For 11 crystals that contain sulfur we calculated the density of states near the Fermi level and maximum atomic spin moment with LDA in CP2K. The values are set out in the following table. All structures were first relaxed at the PBE+D3(BJ) level.

```
crystal    structure  DOS within 0.2 eV of the Fermi level (states/eV per atom)  max. spin moment of an atom (μB)
VCrS4           P2/m                                                        0.7                               0.0
VSn2Se3S3         Cm                                                        0.4                               0.7
VBiS4          P-6m2                                                        0.7                               0.7
VSeS          P6_3mc                                                        0.6                               0.8
VSnSeS3           Cm                                                        0.5                               0.8
VAsSe2S2        P3m1                                                        0.5                               0.8
Ti2VSe2S4       P3m1                                                        0.4                               1.0
VSn2S6          C2/m                                                        0.4                               1.2
ZrVSe2S2          Pm                                                        0.5                               1.2
LaVS4           P2/m                                                        0.7                               1.9
Fe4Te3S         I4mm                                                        0.8                               2.1
```

For maximum atomic spin moment, the extremes are Fe4Te3S at 2.1 μB and VCrS4 at 0.0 μB, the former being the largest and the latter the smallest in the table. The density of states near the Fermi level and the maximum atomic spin moment do not appear to be related in any consistent way here.